For 13 crystals that contain germanium, we calculated the mean nearest-neighbour distance and density with PET-OMat-S, using UPET. The results are collected in the table. The mean atomic mass in the table is not a result of the calculations. It follows directly from the chemical formula.

```
crystal              mean nearest-neighbour distance (Å)  mean atomic mass (u)  density (g/cm³)
Pt2SiGe (P4/mmm)                                  2.6613                122.72             12.9
Ta3Si2Ge4 (C2)                                    2.6349                 98.84             10.3
IrRuSiGe (Pmn2_1)                                 2.4760                 98.50             11.2
Zr2NbGe6 (C222)                                   2.7242                 79.01              7.4
NiPdGe2 (Pmm2)                                    2.4867                 77.59              8.7
CoPtSi2Ge2 (R-3m)                                 2.4026                 75.91              8.1
Ni3PdGe4 (Pm)                                     2.3996                 71.63              8.3
CrGe2Se2S (Immm)                                  2.6414                 64.54              5.2
Ba3GeO5 (I4/mcm)                                  2.2125                 62.73              5.8
Mn2Al2GaGe (P4mm)                                 2.5561                 51.03              5.7
Si3Ge (R3m)                                       2.3792                 39.22              3.1
Ge3SnO8 (Cmmm)                                    1.9262                 38.72              6.1
Al4SiGeS10 (Pmn2_1)                               2.2246                 33.08              2.5
```

The highest density in the table belongs to Pt2SiGe and the lowest density to Al4SiGeS10. In most cases, the crystals whose density is higher are also those whose mean atomic mass is higher. Not every pair fits. Take Ge3SnO8 (density 6.1 g/cm³, mean atomic mass 38.72 u) and CrGe2Se2S (density 5.2 g/cm³, mean atomic mass 64.54 u): Ge3SnO8 has the higher density, yet its mean atomic mass is lower. Although the atoms of CrGe2Se2S are heavier than those of Ge3SnO8, they occupy more space (20.71 Å³ per atom against 10.46 Å³). Since density is mean atomic mass over volume per atom, this explains why CrGe2Se2S has the lower density.